**The Debye temperature, shear modulus, density and bulk modulus of crystals that contain gallium, calculated**

Listed below are 10 crystals that contain gallium with their Debye temperature, shear modulus, density and bulk modulus. All values were calculated with SevenNet-0, using SevenNet.

```
crystal       structure  elastic Debye temperature (K)  shear modulus (GPa)  density (g/cm³)  bulk modulus (GPa)
Al2GaF9           P-3m1                          628.2                   63            3.217              114.21
Li2Ga2TeS3           C2                          243.3                   15            3.457               35.10
Al3GaSbAs2P          Pm                          305.7                   27            3.904               64.62
MgScGaO4            R3m                          562.4                   61            4.154              149.03
GaAlAs2           I-42d                          305.0                   30            4.327               62.52
Cs2Ga2SO3          R-3m                          261.2                   22            4.448               57.31
GaInAsP      I2_12_12_1                          259.9                   25            4.868               58.96
ZnGa2O4          spinel                          495.5                   64            5.900              165.03
Ti2GaFeCo2         Cmcm                          353.6                   44            7.222              159.00
ZnCrGaFe           P4mm                          338.5                   44            7.828              127.26
```

The Debye temperature ranges from 243.3 K for Li2Ga2TeS3 to 628.2 K for Al2GaF9. The shear modulus and the Debye temperature broadly rise together in this table. One exception: GaAlAs2 has a higher shear modulus than Al3GaSbAs2P, 30 GPa against 27 GPa, but a lower Debye temperature, 305.0 K against 305.7 K. Taking the 3 crystals that contain arsenic, the Debye temperature averages 290.2 K, against 411.8 K for the remainder.